### Gap between filled and empty levels and maximum shift of a host atom of point defects in crystals that contain oxygen

Unnamed-code calculations at the r2SCAN level gave the gap between filled and empty levels and maximum shift of a host atom of 11 point defects in crystals that contain oxygen shown in the table.

```
crystal     crystal structure                                               defect  gap between filled and empty levels (eV)  max. shift of a host atom (Å)
Cu2O                    Pn-3m                         Cu vacancy, cell of 23 atoms                                     0.000                          0.105
Sr2MgWO6                 I4/m                         Mg vacancy, cell of 39 atoms                                     0.000                          0.123
Al2Ga2SnO8               C2/m            O vacancy (site 3 of 4), cell of 38 atoms                                     2.384                          0.171
FeSbO4                  I-4m2  O vacancy (next to 2 Fe and 1 Sb), cell of 35 atoms                                     1.167                          0.184
Zn2SnO4                spinel                          O vacancy, cell of 27 atoms                                     1.059                          0.219
HfTiPb2O6                Pmm2  O vacancy (next to 1 Hf and 1 Ti), cell of 39 atoms                                     0.963                          0.226
SiGe3O8                  C2/m           Ge vacancy (site 1 of 2), cell of 47 atoms                                     0.268                          0.260
MgZn2O3                  Pmm2           Zn vacancy (site 1 of 3), cell of 23 atoms                                     0.000                          0.284
InCuO2               P6_3/mmc                    Cu interstitial, cell of 33 atoms                                     0.000                          0.328
LaYTa2O8                   C2     Y-on-Ta antisite (site 1 of 2), cell of 24 atoms                                     0.352                          0.345
Sr4SnO6                  R-3c                    Sr interstitial, cell of 45 atoms                                     2.019                          1.203
```

Comparing the gap between filled and empty levels with the maximum shift of a host atom for these crystals gives no clear relation. The maximum shift of a host atom ranges from 0.105 Å for the Cu vacancy in Cu2O to 1.203 Å for the Sr interstitial in Sr4SnO6. The mean maximum shift of a host atom is 0.531 Å for the 3 crystals that contain tin and 0.232 Å for all other crystals in the table.